### Distance to the site's neighbours and change in volume per atom of lithium-doped crystals

This table gathers calculated values of distance to the site's neighbours and change in volume per atom for 14 lithium-doped crystals. The calculations used MACE-MPA-0 and were run in MACE.

| crystal | crystal structure | defect | mean distance to neighbours (Å) | change in volume (%) |
|---|---|---|---|---|
| MgZnO2 | R-3m | Li-doped, cell of 32 atoms | 2.186 | -1.190 |
| AlN | zinc blende | Li-doped, cell of 54 atoms | 2.018 | -0.894 |
| InGaZnO4 | R3m | Li-doped, cell of 28 atoms | 2.049 | -0.456 |
| Mg3ZnO4 | Cmmm | Li-doped, cell of 48 atoms | 2.196 | -0.245 |
| Fe | bcc | Li-doped, cell of 32 atoms | 2.507 | -0.062 |
| Co2NiSi6 | P-3m1 | Li-doped, cell of 36 atoms | 2.347 | 0.057 |
| MgO2 | Pa-3 | Li-doped, cell of 48 atoms | 2.181 | 0.072 |
| Mg3InAg4 | R-3m | Li-doped, cell of 32 atoms | 3.078 | 0.089 |
| SnO2 | P4_2/mnm | Li-doped, cell of 24 atoms | 2.119 | 0.423 |
| GaAs | wurtzite | Li-doped, cell of 36 atoms | 2.471 | 0.750 |
| ZnIn2S4 | I4_1/amd | Li-doped, cell of 28 atoms | 2.464 | 1.075 |
| SiC | P6_3mc | Li-doped, cell of 32 atoms | 2.079 | 1.136 |
| GeO2 | rutile | Li-doped, cell of 24 atoms | 1.998 | 1.234 |
| Mg3ZnS4 | P-6m2 | Li-doped, cell of 32 atoms | 2.625 | 1.655 |

In this table, the change in volume per atom and the distance to the site's neighbours show no clear relation. Among these crystals, Li-doped Mg3ZnS4 has the largest change in volume per atom (1.655 %) and Li-doped MgZnO2 the smallest (-1.190 %).